### Calculated formation energy, bulk modulus and longitudinal speed of sound of crystals of space group C2

We calculated the formation energy, bulk modulus and longitudinal speed of sound of 15 crystals of space group C2 using PET-OMat-S+D3(BJ) as implemented in UPET. The table below collects the values.

| crystal | formation energy (eV/atom) | bulk modulus (GPa) | longitudinal speed of sound (km/s) |
|---|---|---|---|
| Cd2As3P | -0.001 | 41.23 | 3.46 |
| In5As3N2 | -0.037 | 73.74 | 4.35 |
| Mg2Ge2Sb3As | -0.037 | 44.62 | 3.94 |
| Al3Ga2InSb6 | -0.057 | 50.81 | 4.18 |
| Cu4SiCS6 | -0.152 | 61.52 | 4.77 |
| Hg6TeS5 | -0.166 | 51.13 | 3.00 |
| In5As3P2 | -0.171 | 57.30 | 4.25 |
| Ga2In3P5 | -0.267 | 71.26 | 5.14 |
| Si3Sn3N8 | -0.477 | 173.51 | 7.13 |
| ZnIn4CdSe8 | -0.554 | 33.47 | 3.20 |
| Al3GaRu2 | -0.620 | 176.80 | 6.53 |
| AlGa3Cd2Se8 | -0.636 | 37.93 | 3.58 |
| Mg2Cd2HgSe5 | -0.735 | 48.90 | 3.61 |
| Sc3Ga2InN6 | -1.050 | 203.83 | 7.69 |
| Mg6TeS5 | -1.368 | 54.71 | 5.51 |

At one end of the range was Sc3Ga2InN6, with a longitudinal speed of sound of 7.69 km/s. At the other was Hg6TeS5, with 3.00 km/s. Where the longitudinal speed of sound was higher, the bulk modulus was usually higher too. Not every pair followed this tendency. Mg2Ge2Sb3As had the higher longitudinal speed of sound (3.94 km/s against 3.00 km/s for Hg6TeS5), yet its bulk modulus was lower: 44.62 GPa against 51.13 GPa. A similar departure appeared when Mg6TeS5 was set beside In5As3N2. Although the longitudinal speed of sound of Mg6TeS5 was higher, at 5.51 km/s to 4.35 km/s, its bulk modulus was lower, at 54.71 GPa against 73.74 GPa.